For 13 crystals that contain chromium, the table gives the formation energy and net spin moment per atom. The values come from calculations with PBE, carried out in Quantum ESPRESSO 7.5.

| crystal | formation energy (eV/atom) | net moment per atom (μB) |
|---|---|---|
| Nb3CrO8 (Immm) | -2.451 | 0.22 |
| TaNbCr2O8 (C222) | -2.402 | 0.50 |
| SrCrO2 (P4/mmm) | -2.171 | 0.00 |
| Li2MnCr3O8 (P6_3mc) | -1.969 | 0.79 |
| Hf4TiCrN6 (Cmmm) | -1.516 | 0.26 |
| CrAsO4 (I-4) | -1.264 | 0.50 |
| ZrCr3N4 (Cmmm) | -0.722 | 1.04 |
| CrFeB2 (I4_1md) | -0.424 | 0.49 |
| CrFePt2 (Pmmm) | -0.269 | 0.00 |
| Cr2Te3 (R-3) | -0.197 | 1.21 |
| CrNi6Mo (Pmm2) | -0.043 | 0.21 |
| CrSb2 (Pnn2) | 0.051 | 0.00 |
| Cr3Fe3Sn2 (P-6m2) | 0.217 | 0.92 |

In these data, the net spin moment per atom and the formation energy appear unrelated.